### Crystals of space group P-3m1: formation energy, mean nearest-neighbour distance and density

In this example we look at 12 crystals of space group P-3m1. For each of them the table gives the formation energy, mean nearest-neighbour distance and density, all calculated with r2SCAN using VASP.

```
crystal    formation energy (eV/atom)  mean nearest-neighbour distance (Å)  density (g/cm³)
K3MgCd2F9                     -2.9906                               2.2492              3.9
Mg4ZnCdO6                     -2.4635                               2.1284              5.1
Zr5NbN6                       -1.8520                               2.2723              7.4
K3NaTe2O8                     -1.5588                               2.0351              3.6
Zr2MoN3                       -1.3881                               2.2381              7.8
Al2PtIr                       -1.0075                               2.5854             13.1
CdPb2Te2S                     -0.5280                               3.0222              7.6
SrZn2N2                       -0.4578                               2.2337              6.1
Co2IrSi6                      -0.4416                               2.2936              6.6
LuY2Cd3                       -0.3965                               3.1865              7.5
PdPtSe2                       -0.2145                               2.6300             10.2
Bi2SbSe3                      -0.0955                               3.0255              7.9
```

Reading down the column, we find that the formation energy is highest for Bi2SbSe3, at -0.0955 eV/atom, and lowest for K3MgCd2F9, at -2.9906 eV/atom. There is a clear trend between the formation energy and the mean nearest-neighbour distance. On the whole, the crystals with a higher formation energy also show a larger mean nearest-neighbour distance. Not every pair follows the trend, however. K3NaTe2O8 has a higher formation energy than K3MgCd2F9, with -1.5588 eV/atom compared with -2.9906 eV/atom, but its mean nearest-neighbour distance of 2.0351 Å is smaller than the 2.2492 Å of K3MgCd2F9.